Notes on crystals of space group Cmc2_1: Young's modulus and mean nearest-neighbour distance

Calculations with PBEsol in VASP 6.6.1 give the Young's modulus and mean nearest-neighbour distance of 9 crystals of space group Cmc2_1. The table collects the results.

```
crystal    Young's modulus (GPa)  mean nearest-neighbour distance (Å)
Ba2PbAs2                    40.5                                2.991
Mg3TeSe2                    36.1                                2.608
CsRbS3                      20.4                                2.579
CsKS3                       22.8                                2.559
Mg2CdSeS2                   44.9                                2.479
Al3P2N                     145.8                                2.067
Al3PN2                     202.2                                1.982
B3AsP2                     344.5                                1.967
Ti2N2O                      76.1                                1.843
```

An inverse trend is visible. Crystals with a higher Young's modulus mostly show a smaller mean nearest-neighbour distance. Not every pair follows this. Ba2PbAs2 has a Young's modulus of 40.5 GPa, and CsRbS3 one of 20.4 GPa. The mean nearest-neighbour distance of Ba2PbAs2 is larger, however, at 2.991 Å compared with 2.579 Å.